**Calculated mean nearest-neighbour distance and density for crystals of space group Pmm2**

This table covers 17 crystals of space group Pmm2. Their mean nearest-neighbour distance and density were calculated in MACE 0.3.16 at the MACE-MPA-0+D3(BJ) level. The mean atomic mass is not a calculated result but follows from the formula. Not all of these crystals are necessarily possible to make, since some exist only on paper, and calculations of this kind cannot decide this.

| crystal | mean nearest-neighbour distance (Å) | mean atomic mass (u) | density (g/cm³) |
|---|---|---|---|
| Ca2ScNbO6 | 2.03 | 31 | 3.9 |
| Sr2ZrGeO6 | 2.07 | 44 | 5.5 |
| Sr2ZrTiO6 | 2.09 | 41 | 5.1 |
| Sr2ScNbO6 | 2.11 | 41 | 5.0 |
| Sc3InN4 | 2.13 | 38 | 4.7 |
| Ba2HfTiO6 | 2.15 | 60 | 7.1 |
| ZrHfPb2O6 | 2.15 | 78 | 8.9 |
| Sc2AlInN4 | 2.16 | 36 | 5.5 |
| SrHf2PbO6 | 2.16 | 75 | 8.8 |
| Ba2ScNbO6 | 2.17 | 51 | 5.9 |
| BaHf2SnO6 | 2.17 | 71 | 8.1 |
| BaSrZr2O6 | 2.24 | 50 | 5.6 |
| Ga4As3P | 2.41 | 67 | 5.0 |
| Al4Sb3P | 2.51 | 63 | 4.0 |
| ZnCdTeSe | 2.58 | 96 | 5.6 |
| CdHgSeS | 2.59 | 106 | 6.4 |
| CdHg3Br8 | 2.66 | 113 | 5.6 |

Of all entries, CdHg3Br8 has the largest mean nearest-neighbour distance, at 2.66 Å, and Ca2ScNbO6 the smallest, at 2.03 Å. Looking across the table, mean nearest-neighbour distance and mean atomic mass mostly move together, a larger mean nearest-neighbour distance usually meaning a higher mean atomic mass. BaSrZr2O6 runs against this trend: its mean nearest-neighbour distance is larger than that of ZrHfPb2O6 (2.24 Å against 2.15 Å), yet its mean atomic mass, at 50 u, is lower than the 78 u of ZrHfPb2O6. For ZrHfPb2O6 and Sc2AlInN4, the mean nearest-neighbour distance barely differs (2.15 Å, 2.16 Å), while the mean atomic mass does (78 u, 36 u). In the series Ca2ScNbO6 2.03 Å, Sr2ScNbO6 2.11 Å, Ba2ScNbO6 2.17 Å, each step down the group brings a rise in mean nearest-neighbour distance.